The table lists the outward shift of the neighbours, defect formation energy, maximum atomic spin moment and maximum shift of a host atom of 10 point defects in crystals that contain phosphorus, calculated with PBEsol in GPAW 26.7.0.

```
crystal        crystal structure                                                                  defect  mean outward shift of neighbours (Å)  defect formation energy (eV)  max. spin moment of an atom (μB)  max. shift of a host atom (Å)
B6P                         R-3m                                             P vacancy, cell of 27 atoms                                   0.0                         6.558                             0.217                            0.0
MnP2O6                     P-31m                                             O vacancy, cell of 26 atoms                                  −0.1                         5.086                             4.415                            0.2
FePO3                        R3m                                             P vacancy, cell of 39 atoms                                   0.2                         4.095                             3.743                            0.6
LiFeP                     P4/nmm                                             P vacancy, cell of 23 atoms                                  −0.1                         4.092                             1.586                            0.1
Al2AsP                       R3m  As vacancy, +1.2% biaxial strain in the (0001) plane, cell of 51 atoms                                  −0.3                         3.955                             0.106                            0.4
Al4AsP3                       Cm                                            As vacancy, cell of 31 atoms                                  −0.3                         3.771                             0.052                            0.4
Al3InP4                    P-43m                                             P vacancy, cell of 31 atoms                                  −0.2                         3.647                             0.052                            0.8
Al3Tl3SbAs2P3               P31m                     Tl vacancy (next to 3 P and 1 Sb), cell of 35 atoms                                  −0.3                         2.876                             0.218                            0.3
B2PN                        P3m1                                             P vacancy, cell of 35 atoms                                  −0.2                         2.443                             0.135                            0.4
MnGeP2Se6                      –                               Ge-on-P antisite, sheet, cell of 30 atoms                                   0.1                        −0.456                             3.880                            0.2
```

Outward shift of the neighbours and maximum atomic spin moment broadly go together in this set, with a larger outward shift of the neighbours usually matched by a larger maximum atomic spin moment. The tendency does not hold for the P vacancy in Al3InP4 compared with the Tl vacancy in Al3Tl3SbAs2P3. Although the outward shift of the neighbours of the P vacancy in Al3InP4 is larger, −0.2 Å as opposed to −0.3 Å, its maximum atomic spin moment of 0.052 μB is smaller than the 0.218 μB of the Tl vacancy in Al3Tl3SbAs2P3.